# Crystals that contain vanadium: calculated band gap on the k-point mesh and net spin moment per atom

We calculated band gap on the k-point mesh and net spin moment per atom for 11 crystals that contain vanadium. The method was r2SCAN, and the program was VASP. The geometries used here were relaxed with PBE+U first. Zero stands for any gap under 0.1 eV. The mean atomic mass is not a result of the calculations. It follows from the formula.

```
crystal     structure  mean atomic mass (u)  gap on the k-point mesh (eV)  net moment per atom (μB)
VFeAu2F7         Imma                    58                          0.00                      0.56
Ba4V7O16        I-43m                    43                          0.00                      0.41
Sr2VCo2F12        P-1                    34                          0.21                      0.29
VFe2Ni3O8        R-3m                    33                          0.64                      0.21
VRu2O6           C2/c                    39                          0.00                      0.16
NaSrV2F11        I4/m                    28                          0.91                      0.13
KV2NiO7          P2/c                    28                          0.36                      0.09
Li4VF8             P2                    18                          0.88                      0.08
BaVCrO4          Pmmn                    43                          0.76                      0.00
VMn3O4F3           R3                    31                          1.48                      0.00
RbVGe3O9        P-6c2                    36                          1.80                      0.00
```

On the whole, the band gap on the k-point mesh drops as the net spin moment per atom rises. One exception involves Sr2VCo2F12 and VRu2O6. Of the two, Sr2VCo2F12 has the larger net spin moment per atom, 0.29 μB to 0.16 μB. Its band gap on the k-point mesh, at 0.21 eV, is larger than the 0.00 eV of VRu2O6.

The calculations say nothing about whether each crystal can be made. Some are only known on paper.